For 15 crystals with the fluorite structure, the elastic constant C12, transverse speed of sound and lattice parameter a given below were obtained from PBEsol calculations carried out in VASP.

```
crystal  C12 (GPa)  transverse speed of sound (km/s)  a (Å)
SrI2         10.79                               1.3  7.908
SrBr2        16.04                               1.6  7.311
BaH2         20.74                               2.2  6.273
PbBr2        22.34                               1.3  7.272
PbCl2        28.16                               1.5  6.922
BaF2         45.50                               2.3  6.178
SnF2         61.89                               2.0  5.796
TiAl2        68.97                               1.7  6.147
BiO2         97.90                               2.2  5.448
IrSn2       101.34                               1.8  6.349
PdGe2       109.33                               1.0  5.984
VH2         130.04                               4.5  4.165
NbH2        144.47                               3.5  4.515
CoRh2       156.46                               1.8  5.577
IrSi2       186.99                               1.7  5.677
```

With 186.99 GPa, IrSi2 has the highest elastic constant C12 of all entries, whereas the elastic constant C12 of SrI2, 10.79 GPa, is the lowest. Elastic constant C12 and lattice parameter a are negatively correlated in this set: crystals whose elastic constant C12 is higher mostly have a smaller lattice parameter a. IrSn2 and SnF2 run counter to this tendency. With 101.34 GPa, IrSn2 has a higher elastic constant C12 than SnF2 with 61.89 GPa, but a larger lattice parameter a: 6.349 Å compared with 5.796 Å.